We look at 8 crystals of space group P4/nmm. The table gives their mean nearest-neighbour distance, Poisson's ratio and density. The values were calculated in GPAW 26.7.0 with PBE.

| crystal | mean nearest-neighbour distance (Å) | Poisson's ratio | density (g/cm³) |
|---|---|---|---|
| WO3 | 1.8296 | 0.25 | 6.728 |
| SrAgSeCl | 2.8712 | 0.32 | 5.170 |
| NaLiTe | 2.9321 | 0.25 | 3.437 |
| MoSiAs | 2.5737 | 0.28 | 7.069 |
| CsLiBrCl | 2.7255 | 0.32 | 3.281 |
| LiScCoH5 | 1.7234 | 0.20 | 2.873 |
| CsLiBr2 | 2.8735 | 0.34 | 3.588 |
| LiBeP | 2.3507 | 0.23 | 1.982 |

As a rule, the Poisson's ratio is higher in the crystals whose mean nearest-neighbour distance is larger. The rule is not strict. Compare NaLiTe and CsLiBrCl. The mean nearest-neighbour distance is larger for NaLiTe, 2.9321 Å against 2.7255 Å. Still, the Poisson's ratio of NaLiTe is lower, 0.25 against 0.32. Of all the crystals, CsLiBr2 has the highest Poisson's ratio. It is 0.34. At the other end stands LiScCoH5, with 0.20.

The calculations say nothing about whether each crystal can actually be made. Some of them exist only on paper.